# Calculated maximum atomic spin moment and defect formation energy for point defects in crystals that contain vanadium

The table lists maximum atomic spin moment and defect formation energy for 13 point defects in crystals that contain vanadium. All values were calculated with PBE in VASP.

```
crystal    crystal structure                                              defect  max. spin moment of an atom (μB)  defect formation energy (eV)
TiVW2O8                 Immm                   V-on-W antisite, cell of 36 atoms                             1.845                         −1.30
TiVP4O14                  P1     V-on-P antisite (site 2 of 4), cell of 40 atoms                             0.972                         −0.15
LiMgVO4                 Cmcm                 Mg-on-Li antisite, cell of 28 atoms                             0.713                          0.50
VNiSi           half-Heusler                  V-on-Ni antisite, cell of 24 atoms                             0.618                          0.62
Ca3VAs2C               P-6m2                         V vacancy, cell of 27 atoms                             1.260                          0.69
V3Al3C4O4                 Pm           C vacancy (site 2 of 4), cell of 27 atoms                             1.439                          1.02
NbVO4                   Pmma                         V vacancy, cell of 23 atoms                             0.747                          1.67
V2CoNiSi2              P-4m2                        Co vacancy, cell of 23 atoms                             0.002                          1.77
NbVO5                     Cm  O vacancy (next to 1 Nb and 2 V), cell of 27 atoms                             0.798                          2.29
Sr2ScVO6                I4/m           O vacancy (6-fold site), cell of 29 atoms                             0.817                          3.70
TiVO4                   Cmmm  O vacancy (next to 2 Ti and 1 V), cell of 23 atoms                             1.435                          3.82
TaVO4                   Cmmm                        Ta vacancy, cell of 23 atoms                             1.004                          4.36
Ti3VO8                    Pm           O vacancy (site 6 of 8), cell of 23 atoms                             1.183                          5.80
```

Here the maximum atomic spin moment of a crystal does not help to predict its defect formation energy. The defect formation energy ranges from −1.30 eV for the V-on-W antisite in TiVW2O8 to 5.80 eV for the O vacancy in Ti3VO8. Neutral defects only. Each energy assumes atoms are exchanged with the pure elements.